**Computed density and band gap for crystals that contain lithium**

This entry gives the calculated density and band gap for 15 crystals that contain lithium, obtained with LDA in SIESTA 5.4.2.

| crystal | density (g/cm³) | band gap (eV) |
|---|---|---|
| LiAg2F4 (spinel) | 5.43 | 0.00 |
| LiZr2Sb3 (P-4m2) | 7.00 | 0.00 |
| Li4BrCl3 (Pm-3m) | 2.72 | 6.29 |
| RbLiO (P6_3/mmc) | 4.15 | 2.51 |
| LiNi2Ge (Heusler) | 7.64 | 0.00 |
| LiTaS3 (Amm2) | 4.37 | 0.00 |
| CaLiH3 (cubic perovskite) | 1.89 | 0.72 |
| LiAu2F4 (spinel) | 8.40 | 0.00 |
| LiInSe2 (P-4m2) | 4.67 | 1.19 |
| Li3BrO (Pm-3m) | 3.27 | 4.44 |
| LiRh (WC type) | 7.23 | 0.00 |
| LiNbO3 (P4mm) | 4.06 | 1.59 |
| LiBO2 (I-42d) | 2.97 | 7.12 |
| LiZnSb (P6_3mc) | 5.54 | 0.39 |
| LiCuPbN2 (P-4m2) | 8.08 | 0.00 |

In most pairs of crystals, the one with the larger band gap has the lower density. Compared with CaLiH3, RbLiO has a larger band gap (2.51 eV against 0.72 eV) and still a density that is higher (4.15 g/cm³ against 1.89 g/cm³). LiZnSb and LiTaS3 also break the tendency. The band gap of LiZnSb is larger (0.39 eV against 0.00 eV), but its density is higher, at 5.54 g/cm³ against 4.37 g/cm³. A mean density of 3.61 g/cm³ holds for the 4 crystals that contain oxygen, against 5.72 g/cm³ for the rest. Of all entries, LiAu2F4 has the highest density (8.40 g/cm³) and CaLiH3 the lowest density (1.89 g/cm³).